Computed density, net spin moment per atom and formation energy of crystals of space group Pm

The following table reports calculated values of the density, net spin moment per atom and formation energy for 9 crystals of space group Pm, obtained at the PBEsol level in the unnamed code. The column of mean atomic masses derives from the formulas and not from the calculations.

| crystal | mean atomic mass (u) | density (g/cm³) | net moment per atom (μB) | formation energy (eV/atom) |
|---|---|---|---|---|
| Fe7Ni3Pt4 | 96.24 | 13.0 | 1.61 | −0.1380 |
| Fe7Ni3Rh4 | 69.90 | 9.9 | 1.45 | −0.0035 |
| Co10NiRh5 | 72.66 | 10.4 | 1.29 | 0.0438 |
| Co3NiCu4 | 61.21 | 9.4 | 0.65 | 0.1249 |
| HfCdFe2Re2 | 129.17 | 14.3 | 0.43 | 0.0111 |
| Ti3Nb2Cr3N8 | 37.34 | 6.7 | 0.38 | −1.2013 |
| Ti2VWO8 | 38.21 | 6.1 | 0.17 | −2.6598 |
| VGeN2F2 | 31.60 | 4.5 | 0.16 | −1.2630 |
| Co8Si3Ge | 52.36 | 8.3 | 0.15 | −0.4491 |

At one end of the range of formation energies stands Co3NiCu4 with 0.1249 eV/atom, at the other Ti2VWO8 with −2.6598 eV/atom. The data suggest that the formation energy is generally higher in crystals whose density is higher. A counterexample is provided by Fe7Ni3Pt4, whose density is higher than that of Co3NiCu4 (13.0 g/cm³ against 9.4 g/cm³) while its formation energy is lower (−0.1380 eV/atom against 0.1249 eV/atom).